Gathered in the table are 11 crystals that contain sodium, together with their volume per atom and density as calculated with VASP using LDA. The mean atomic mass requires no calculation, since it is fixed by the formula of each crystal.

<table>
<tr><th>crystal</th><th>mean atomic mass (u)</th><th>volume per atom (Å³)</th><th>density (g/cm³)</th></tr>
<tr><td>NaMgF3 (cubic perovskite)</td><td>20.9</td><td>11.1</td><td>3.13</td></tr>
<tr><td>NaF (CsCl type)</td><td>21.0</td><td>10.2</td><td>3.41</td></tr>
<tr><td>Na3ScF6 (Fm-3m)</td><td>22.8</td><td>13.4</td><td>2.82</td></tr>
<tr><td>NaLiCl2 (R-3m)</td><td>25.2</td><td>17.8</td><td>2.35</td></tr>
<tr><td>NaTeO3 (cubic perovskite)</td><td>39.7</td><td>12.8</td><td>5.17</td></tr>
<tr><td>Na2BrCl (R-3m)</td><td>40.3</td><td>22.3</td><td>3.00</td></tr>
<tr><td>Na2Ag (P6/mmm)</td><td>51.3</td><td>21.1</td><td>4.04</td></tr>
<tr><td>NaScSe2 (P4/mmm)</td><td>56.5</td><td>20.4</td><td>4.59</td></tr>
<tr><td>NaLaS2 (P4/mmm)</td><td>56.5</td><td>23.5</td><td>4.00</td></tr>
<tr><td>NaTiSe3 (cubic perovskite)</td><td>61.6</td><td>23.4</td><td>4.37</td></tr>
<tr><td>NaPt2 (cubic Laves)</td><td>137.7</td><td>17.0</td><td>13.44</td></tr>
</table>

- The volume per atom spans the range from 10.2 Å³ for NaF to 23.5 Å³ for NaLaS2.
- In most of these crystals a higher mean atomic mass is matched by a larger volume per atom, although this holds as a tendency rather than a rule.
- One departure from the trend concerns NaPt2 and Na2BrCl. Although the mean atomic mass of NaPt2 is higher, at 137.7 u compared with 40.3 u, its volume per atom is smaller, 17.0 Å³ against 22.3 Å³.
- A similar mean atomic mass does not guarantee a similar volume per atom: NaTeO3 and Na2BrCl, with 39.7 u and 40.3 u, have volumes per atom of 12.8 Å³ and 22.3 Å³.
- For the 3 crystals that contain fluorine, the mean volume per atom comes to 11.6 Å³, and for the remaining crystals to 19.8 Å³.